Crystals that contain hafnium: formation energy and shear modulus

The table lists the formation energy and shear modulus of 8 crystals that contain hafnium, calculated with PBE in the unnamed code.

| crystal | structure | formation energy (eV/atom) | shear modulus (GPa) |
|---|---|---|---|
| HfO2 | Pca2_1 | −3.43 | 105 |
| ZrHfSn2O8 | Pmmm | −2.51 | 91 |
| HfWO4 | P-1 | −2.43 | 101 |
| Hf3TiSe8 | Pmm2 | −1.15 | 8 |
| HfMoN2 | P-6m2 | −0.86 | 121 |
| HfMoN2 | P-3m1 | −0.79 | 190 |
| Hf3Ru2 | P6_3/m | −0.21 | 32 |
| Hf2TiMo | Heusler | 0.05 | 37 |

In this table, the formation energy does not follow the shear modulus in any clear way. Of these crystals, HfMoN2 (P-3m1) has the highest shear modulus, at 190 GPa, and Hf3TiSe8 the lowest shear modulus, at 8 GPa.